Computed band gaps for crystals of space group P3m1

Using RPBE+D3(BJ) in PySCF, we calculated the band gaps of 8 crystals of space group P3m1, and the results are collected in the table below. The crystal structures had already been relaxed with PBEsol before these calculations were made. Mean atomic masses come straight from the formulae rather than from the calculations.

```
crystal    mean atomic mass (u)  band gap (eV)
Ga3P2N                     47.5           0.00
Al3P2N                     26.2           0.15
AlGa2N3                    34.7           2.43
MgZnCd2O4                  47.3           0.25
AlGa2Sb3                   88.6           0.38
AlGa2As3                   65.2           0.81
In3P2N                     70.1           0.00
HgZnTe2                   130.3           0.35
```

The band gap and the mean atomic mass show no clear relation to each other here. The 3 crystals that contain phosphorus have a mean band gap of 0.05 eV, against 0.84 eV for the rest.